# Worked example: change in volume per atom, distance to the site's neighbours and density of states near the Fermi level of tantalum-doped crystals that contain molybdenum

A table of 11 tantalum-doped crystals that contain molybdenum is given below, with the change in volume per atom, distance to the site's neighbours and density of states near the Fermi level of each. These quantities were computed with PBEsol, and the unnamed code was used for the calculations.

| crystal | crystal structure | defect | change in volume (%) | mean distance to neighbours (Å) | DOS within 0.4 eV of the Fermi level (states/eV per atom) |
|---|---|---|---|---|---|
| MoN | P6_3/mmc | Ta-doped, cell of 32 atoms | 0.50 | 2.140 | 0.382 |
| WMo2 | CdI2 type | Ta-doped, cell of 27 atoms | 0.41 | 2.738 | 0.553 |
| IrMo3 | P4_2/mmc | Ta-doped, −1.2% biaxial strain in the (001) plane, cell of 32 atoms | 0.35 | 2.868 | 1.033 |
| W3Mo2N5 | Cm | Ta-doped, cell of 30 atoms | 0.38 | 2.170 | 0.499 |
| MoSnO4 | I4_1md | Ta-doped, cell of 24 atoms | 0.96 | 2.001 | 0.266 |
| WMo | C2/m | Ta-doped, cell of 24 atoms | 0.43 | 2.743 | 0.542 |
| NbMoN2 | P-6m2 | Ta-doped, cell of 32 atoms | 0.01 | 2.194 | 0.402 |
| W3Mo2 | I4/mmm | Ta-doped, cell of 25 atoms | 0.45 | 2.740 | 0.487 |
| Sr2AlMoO6 | Fm-3m | Ta-doped, cell of 40 atoms | 0.69 | 1.975 | 0.313 |
| TiNb2Mo3 | P4/mmm | Ta-doped, cell of 24 atoms | 0.04 | 2.756 | 1.013 |
| ZrHfWMo3 | R3m | Ta-doped, cell of 24 atoms | 0.66 | 2.693 | 0.573 |

A higher density of states near the Fermi level mostly goes with a larger distance to the site's neighbours in this table, but not in every case. The trend does not hold everywhere. Compared with Ta-doped WMo, Ta-doped ZrHfWMo3 has a higher density of states near the Fermi level (0.573 states/eV per atom against 0.542 states/eV per atom), but its distance to the site's neighbours is smaller (2.693 Å against 2.743 Å). For the 3 crystals that contain nitrogen, the distance to the site's neighbours averages 2.168 Å. The remaining crystals average 2.564 Å.